Values of mean nearest-neighbour distance, maximum zone-centre phonon frequency without LO shift and density in crystals with the rock-salt structure that contain oxygen

This entry gives the calculated mean nearest-neighbour distance, maximum zone-centre phonon frequency without LO shift and density for 7 crystals with the rock-salt structure that contain oxygen, obtained with MACE-MPA-0 in MACE 0.3.16. The formula of each crystal fixes its mean atomic mass, so this column is not a calculated result.

| crystal | mean nearest-neighbour distance (Å) | max. phonon at Γ, no LO shift (cm⁻¹) | mean atomic mass (u) | density (g/cm³) |
|---|---|---|---|---|
| MgO | 2.13 | 329.80 | 20.15 | 3.5 |
| NiO | 2.12 | 272.33 | 37.35 | 6.5 |
| ZnO | 2.17 | 211.43 | 40.69 | 6.6 |
| CuO | 2.11 | 206.53 | 39.77 | 7.0 |
| CdO | 2.39 | 229.19 | 64.20 | 7.8 |
| HfO | 2.26 | 331.98 | 97.24 | 14.0 |
| TaO | 2.23 | 312.79 | 98.47 | 14.7 |

In most pairs of crystals, the one with the larger mean nearest-neighbour distance also has the higher mean atomic mass. Against the trend, the mean atomic mass of MgO is lower than that of CuO, 20.15 u against 39.77 u, although its mean nearest-neighbour distance is larger, 2.13 Å against 2.11 Å. Likewise, CdO has a larger mean nearest-neighbour distance than TaO (2.39 Å against 2.23 Å) and still a lower mean atomic mass (64.20 u against 98.47 u). At 2.39 Å, the mean nearest-neighbour distance of CdO is the largest in the table. The smallest mean nearest-neighbour distance belongs to CuO, with 2.11 Å.